For 18 point defects in crystals that contain oxygen, the table gives the outward shift of the neighbours, defect formation energy and maximum shift of a host atom that SevenNet yields at the SevenNet-l3i5 level.

```
crystal	crystal structure	defect	mean outward shift of neighbours (Å)	defect formation energy (eV)	max. shift of a host atom (Å)
SiO2	Ima2	O vacancy (site 3 of 3), cell of 47 atoms	-0.4	5.38	0.406
SiGeO4	C222_1	Si vacancy, cell of 23 atoms	-0.2	14.77	0.509
AlInO3	R32	Al-on-In antisite, cell of 40 atoms	-0.2	-3.37	0.266
ScAlMgO4	R3m	Al-on-Sc antisite, cell of 28 atoms	-0.1	2.05	0.148
MgZnO2	P3m1	O vacancy (next to 1 Mg and 3 Zn), cell of 31 atoms	-0.1	4.72	0.174
TiGeO4	Cmmm	O vacancy (next to 1 Ge and 2 Ti), cell of 23 atoms	-0.1	4.32	0.647
ScGaO3	Cm	Ga-on-Sc antisite (6-fold site), cell of 30 atoms	-0.1	4.42	0.111
LiTaO3	R3c	Ta-on-Li antisite, cell of 40 atoms	0.0	3.86	0.158
AlGaO3	R32	Ga-on-Al antisite, cell of 40 atoms	0.1	3.03	0.070
TaNbO5	Amm2	O vacancy (next to 2 Ta), +1% biaxial strain in the (001) plane, cell of 27 atoms	0.1	4.66	0.327
K3TaNb2O9	P4mm	O vacancy (site 3 of 6), cell of 29 atoms	0.1	5.70	0.213
Na2TaNbO6	R-3	Nb vacancy, cell of 39 atoms	0.1	16.55	0.596
PbTiO3	P4mm	Pb vacancy, +0.5% biaxial strain in the (001) plane, cell of 29 atoms	0.1	3.81	0.311
ScTaO4	Cmmm	Sc vacancy, cell of 23 atoms	0.2	13.54	0.603
AlInCdO4	R3m	In-on-Al antisite, cell of 28 atoms	0.2	3.66	0.298
Ti3PbO8	Cmmm	Ti vacancy (site 1 of 2), cell of 23 atoms	0.2	14.13	0.373
HfGeO4	Cmmm	Ge vacancy, cell of 47 atoms	0.3	9.40	0.422
MgScGaO4	Imma	Ga vacancy, cell of 27 atoms	0.3	8.04	0.341
```

The defect formation energy ranges from -3.37 eV for the Al-on-In antisite in AlInO3 to 16.55 eV for the Nb vacancy in Na2TaNbO6. Where the maximum shift of a host atom is larger, the defect formation energy is usually higher too.

One exception involves the O vacancy in TiGeO4 and the Ti vacancy in Ti3PbO8. The maximum shift of a host atom of the O vacancy in TiGeO4 is larger (0.647 Å against 0.373 Å), but its defect formation energy is lower (4.32 eV against 14.13 eV). The mean defect formation energy reaches 1.34 eV among the 4 crystals that contain aluminium and 8.09 eV among the rest.

Defect energies refer to neutral defects, with atoms exchanged with the pure elements.